### Calculated substitution energy, change in volume per atom and distance to the site's neighbours of silver-doped crystals

The table below lists the substitution energy, change in volume per atom and distance to the site's neighbours of 9 silver-doped crystals, all of which I calculated with r2SCAN+SOC in the unnamed plane-wave code.

```
crystal  crystal structure                      defect  substitution energy (eV)  change in volume (%)  mean distance to neighbours (Å)
CdSnP2               I-42d  Ag-doped, cell of 32 atoms                      1.35                  −0.8                             2.49
CuAu                P4/mmm  Ag-doped, cell of 32 atoms                      0.27                   0.0                             2.75
Nb3Au2              I4/mmm  Ag-doped, cell of 25 atoms                      0.73                   0.0                             3.03
PtMo3                Pm-3n  Ag-doped, cell of 32 atoms                      2.05                   0.2                             2.80
CuPd             CsCl type  Ag-doped, cell of 32 atoms                      0.14                   0.4                             2.61
Cu3Pd           Cu3Au type  Ag-doped, cell of 32 atoms                      0.65                   0.5                             2.62
TaC              rock salt  Ag-doped, cell of 54 atoms                      5.54                   0.6                             2.34
AlPt                 P2_13  Ag-doped, cell of 32 atoms                      1.71                   0.6                             2.68
WN                 WC type  Ag-doped, cell of 36 atoms                      0.34                   1.4                             2.36
```

Of all the crystals in the table, Ag-doped TaC has the highest substitution energy (5.54 eV) and Ag-doped CuPd the lowest (0.14 eV). The change in volume per atom and the substitution energy do not seem to be related in any clear way here. For the defects, which are neutral, the energies are calculated with the pure elements as the source and sink of atoms.